Listed below are 14 crystals that contain germanium with their elastic constant C13, formation energy, elastic constant C44 and minimum optical phonon frequency, as calculated with PET-OMAD-S in UPET.

| crystal | structure | C13 (GPa) | formation energy (eV/atom) | C44 (GPa) | min. optical phonon at Γ (cm⁻¹) |
|---|---|---|---|---|---|
| Si7GeC8 | R3m | 60.69 | -0.185 | 146.51 | 93.6 |
| SiGe2C | P-4m2 | 82.84 | 0.455 | 90.42 | 135.1 |
| Si5Ge | I-4m2 | 60.63 | 0.005 | 60.56 | 105.7 |
| Si4GeSn | I-4m2 | 55.20 | 0.080 | 45.79 | 70.6 |
| SiGePbC | P3m1 | 39.97 | 0.674 | 38.40 | 48.3 |
| CaGe2 | CdI2 type | 34.74 | -0.512 | 36.92 | 155.2 |
| SiGe2Sn | P-4m2 | 45.90 | 0.061 | 35.88 | 55.2 |
| Sc2GeS4 | I-4m2 | 17.80 | -1.420 | 29.61 | 59.5 |
| Ge2Pb3C | I-4m2 | 40.15 | 0.790 | 22.54 | 26.1 |
| Ge3Te2S | I4/mmm | 6.82 | -0.100 | 19.38 | -140.0 |
| GeSnSe4 | I-4 | 16.87 | -0.246 | 17.37 | 43.3 |
| MoGeC2 | P3m1 | 145.91 | 0.531 | 16.07 | 51.2 |
| Ge3Pb | R3m | 31.43 | 0.192 | 15.93 | 23.6 |
| GeSn4Te5 | I4 | -0.84 | -0.250 | 7.10 | 29.0 |

CaGe2 showed the highest minimum optical phonon frequency in the table (155.2 cm⁻¹), while the lowest minimum optical phonon frequency, -140.0 cm⁻¹, was found for Ge3Te2S. The crystals with the higher elastic constant C44 generally also had the higher minimum optical phonon frequency. Compared with CaGe2, Si7GeC8 had a higher elastic constant C44, 146.51 GPa against 36.92 GPa, but a lower minimum optical phonon frequency, 93.6 cm⁻¹ against 155.2 cm⁻¹, contrary to the tendency.

Negative numbers in the phonon table denoted imaginary frequencies. Their presence meant that the structure was not stable in this form.